### Silver-doped crystals and their change in volume per atom and distance to the site's neighbours

For 17 silver-doped crystals, the change in volume per atom and distance to the site's neighbours were calculated with r2SCAN, using the unnamed code, and the results are collected in the following table.

```
crystal	crystal structure	defect	change in volume (%)	mean distance to neighbours (Å)
CaAl8Au4Si	P4mm	Ag-doped, cell of 28 atoms	0.290	2.600
CdPb3Te4	R-3m	Ag-doped, cell of 32 atoms	-0.823	3.067
Y	fcc	Ag-doped, cell of 27 atoms	-2.285	3.535
HfN	rock salt	Ag-doped, cell of 54 atoms	0.601	2.399
Zn7CdS8	P3m1	Ag-doped, cell of 64 atoms	-0.419	2.473
Ge	diamond	Ag-doped, cell of 32 atoms	0.784	2.494
MnAl2O4	spinel	Ag-doped, cell of 56 atoms	0.669	2.145
CdGeAs2	I-42d	Ag-doped, cell of 40 atoms	-0.526	2.565
MgZnGe2O6	R3	Ag-doped, cell of 40 atoms	1.887	2.149
V	bcc	Ag-doped, cell of 54 atoms	0.628	2.715
NbN	WC type	Ag-doped, cell of 54 atoms	0.371	2.392
Zn5CdO6	P3m1	Ag-doped, cell of 48 atoms	1.127	2.215
MgCu2O3	Pmmn	Ag-doped, cell of 48 atoms	1.318	2.175
ZrZn2	cubic Laves	Ag-doped, cell of 24 atoms	1.007	2.629
GeO2	P4_2/mnm	Ag-doped, cell of 24 atoms	3.329	2.024
Cd2SnSeS2	I4mm	Ag-doped, cell of 30 atoms	-2.462	2.811
MgSe	rock salt	Ag-doped, cell of 54 atoms	0.242	2.784
```

A tendency can be seen in the table: a larger distance to the site's neighbours mostly comes with a smaller change in volume per atom. Ag-doped V and Ag-doped Zn7CdS8 form an exception: with distance to the site's neighbours values of 2.715 Å and 2.473 Å, the change in volume per atom of Ag-doped V (0.628 %) is larger than that of Ag-doped Zn7CdS8 (-0.419 %).

Ag-doped Y shows the largest distance to the site's neighbours in the table (3.535 Å), while the smallest belongs to Ag-doped GeO2 (2.024 Å). Ag-doped Cd2SnSeS2 (distance to the site's neighbours 2.811 Å, change in volume per atom -2.462 %) and Ag-doped MgSe (distance to the site's neighbours 2.784 Å, change in volume per atom 0.242 %) agree closely in the first property and differ clearly in the second.